### Lattice parameter a, lattice parameter b and density of states near the Fermi level for a set of crystals of space group F222

The lattice parameter a, lattice parameter b and density of states near the Fermi level given here for 8 crystals of space group F222 are calculated values, obtained with LDA in VASP.

<table>
<tr><th>crystal</th><th>a (Å)</th><th>b (Å)</th><th>DOS within 0.2 eV of the Fermi level (states/eV per atom)</th></tr>
<tr><td>ZrNiSi2Ge2</td><td>4.9732</td><td>8.07</td><td>0.556</td></tr>
<tr><td>HfNiSi2Ge2</td><td>4.9416</td><td>8.04</td><td>0.542</td></tr>
<tr><td>VWSi4</td><td>4.5132</td><td>8.03</td><td>0.506</td></tr>
<tr><td>TiVSi2Ge2</td><td>4.7386</td><td>8.17</td><td>0.337</td></tr>
<tr><td>TiWSi4</td><td>4.6302</td><td>8.17</td><td>0.333</td></tr>
<tr><td>TaNbSi4</td><td>4.7460</td><td>8.34</td><td>0.315</td></tr>
<tr><td>ZrWSi4</td><td>4.7912</td><td>8.45</td><td>0.296</td></tr>
<tr><td>HfWSi4</td><td>4.7614</td><td>8.40</td><td>0.288</td></tr>
</table>

No clear relation between the density of states near the Fermi level and the lattice parameter a is apparent in this table. Values of lattice parameter a extend from 4.5132 Å, calculated for VWSi4, up to 4.9732 Å, calculated for ZrNiSi2Ge2. For the 3 crystals that contain germanium, the mean lattice parameter a amounts to 4.8845 Å. For all others it is 4.6884 Å. Along the series TiWSi4 4.6302 Å, ZrWSi4 4.7912 Å, HfWSi4 4.7614 Å, where only one element changes down a group, the lattice parameter a rises at some steps and falls at others.